**Minimum direct gaps of crystals that contain tungsten**

We calculated the minimum direct gaps of 8 crystals that contain tungsten. The method was PBEsol, and the runs were done in GPAW 26.7.0. Keep in mind that the mean atomic mass is not computed. It is fixed by the formula.

```
crystal	mean atomic mass (u)	minimum direct gap (eV)
HfWO5 (Pmc2_1)	63.19	2.5
WSb2O6 (Aea2)	58.15	1.2
BaCdWMoO8 (I-4)	54.79	2.6
WGeO4 (R-3m)	53.41	2.1
W3MoO12 (I4mm)	52.47	0.3
ZrWO5 (I4mm)	50.72	1.3
Mg2CrWO8 (Amm2)	34.37	2.6
TiWH2O6 (R3)	32.97	2.4
```

Now compare the mean atomic mass with the minimum direct gap. In this table there is no clear relation between them. The mean atomic mass of WGeO4 is 53.41 u. That of W3MoO12 is 52.47 u, nearly the same. But their minimum direct gap values, 2.1 eV and 0.3 eV, are clearly apart.